Crystals that contain hydrogen: volume per atom and density

This page collects 11 crystals that contain hydrogen together with their volume per atom and density, which we calculated with LDA using VASP. The mean atomic mass is included for reference and is fixed by the formula, not by any calculation.

```
crystal     structure  volume per atom (Å³)  mean atomic mass (u)  density (g/cm³)
CoH         CsCl type                  6.37                  30.0              7.8
NbH              Cmme                 10.02                  47.0              7.8
ZrH2           P6/mmm                  8.27                  31.1              6.2
ZrH2           rutile                  9.51                  31.1              5.4
BaH               P-1                 25.05                  69.2              4.6
CsH         NiAs type                 28.50                  67.0              3.9
CsH         rock salt                 28.57                  67.0              3.9
LiHF2            C2/m                  7.72                  11.5              2.5
SiH8N2F6        Fm-3m                  7.17                  10.5              2.4
NaH         NiAs type                 13.02                  12.0              1.5
LiH       zinc blende                  9.07                   4.0              0.7
```

As a rule of thumb for this table, a larger volume per atom goes along with a higher mean atomic mass, though not in every case. LiH and CoH break the pattern: LiH has the larger volume per atom of the two (9.07 Å³ versus 6.37 Å³), and still its mean atomic mass (4.0 u) is lower than that of CoH (30.0 u). The volume per atom ranges from 6.37 Å³ for CoH up to 28.57 Å³ for CsH (rock salt). LDA usually gives volumes slightly smaller than measured, and so densities that are slightly too high.